For 19 crystals of space group C2/m we calculated the minimum optical phonon frequency, density and minimum direct gap with r2SCAN+D3(BJ), running the unnamed code, and the results are summarised below.

\begin{tabular}{lrrr}
\hline
crystal & min. optical phonon at Γ (cm⁻¹) & density (g/cm³) & minimum direct gap (eV) \\
\hline
KSn2BiO6 & -60.87 & 5.4 & 2.5 \\
GaSe & 52.35 & 5.0 & 1.7 \\
In2Ge2O7 & -31.54 & 5.7 & 2.8 \\
SbBr3O & -49.05 & 5.0 & 0.3 \\
ZnCdCl4 & 60.16 & 3.9 & 4.6 \\
Ba2LaNbO6 & 65.44 & 6.2 & 3.7 \\
PS2 & -222.75 & 2.6 & 1.7 \\
GaS & 66.35 & 3.9 & 2.3 \\
PaBr3O & 24.91 & 5.6 & 2.1 \\
Sc2Se3 & 64.37 & 4.6 & 1.2 \\
C11F7 & 24.73 & 2.0 & 2.4 \\
CaMgH4O4 & -317.00 & 2.4 & 4.9 \\
MgAs2O6 & 100.36 & 4.1 & 3.6 \\
AsS2 & -121.91 & 3.6 & 1.6 \\
NbBr3O & 30.15 & 4.7 & 1.8 \\
BiCl & 30.36 & 6.5 & 0.8 \\
As2S3 & 57.62 & 3.8 & 1.2 \\
Y2Si2O7 & 110.32 & 4.0 & 5.5 \\
As2Se3 & 44.84 & 5.3 & 0.8 \\
\hline
\end{tabular}

In this table there is no clear relation between minimum direct gap and minimum optical phonon frequency. Of these crystals, Y2Si2O7 has the largest minimum direct gap, at 5.5 eV, whilst SbBr3O has the smallest minimum direct gap, at 0.3 eV. The 3 crystals that contain selenium have a mean minimum direct gap of 1.2 eV, against 2.6 eV for the rest.

Negative entries in the phonon table are imaginary frequencies. They show that the structure is not stable as it stands. These calculations say nothing about whether every crystal here can be made, and some are known only on paper.